Below are the calculated density of states near the Fermi level and defect formation energy of 10 point defects in crystals that contain tungsten. The calculations used r2SCAN as implemented in VASP.

\begin{tabular}{lrrrr}
\hline
crystal & crystal structure & defect & DOS within 0.4 eV of the Fermi level (states/eV per atom) & defect formation energy (eV) \\
\hline
NbWTe4 & – & Te vacancy (next to 1 Nb and 2 W), sheet, cell of 35 atoms & 0.4 & 2.31 \\
WMo8 & I4/mmm & W-on-Mo antisite (next to 6 Mo and 2 W), cell of 27 atoms & 0.6 & 0.01 \\
TaW2 & Fmmm & Ta-on-W antisite, cell of 36 atoms & 0.5 & 0.26 \\
Hf3W3C5 & Cm & W vacancy (site 2 of 2), cell of 32 atoms & 0.3 & 2.86 \\
Ir3W & P6\_3/mmc & N interstitial, cell of 25 atoms & 0.6 & 3.27 \\
VW2N3 & Amm2 & N vacancy (next to 4 V and 2 W), cell of 29 atoms & 0.4 & 1.91 \\
WSiGe & C2/m & W vacancy, cell of 35 atoms & 0.2 & 2.32 \\
TaAl10W & P312 & Ta-on-Al antisite (site 2 of 5), cell of 36 atoms & 0.2 & -0.44 \\
Ti5Ru4W & P4/mmm & Ti vacancy (site 1 of 3), cell of 39 atoms & 0.6 & 4.52 \\
WMoN2 & Pmc2\_1 & N vacancy (next to 4 Mo and 2 W), cell of 31 atoms & 0.4 & 2.21 \\
\hline
\end{tabular}

The defect formation energy and the density of states near the Fermi level vary largely independently of one another across the table.

The defect energies are given for neutral defects, with atoms exchanged with the pure elements.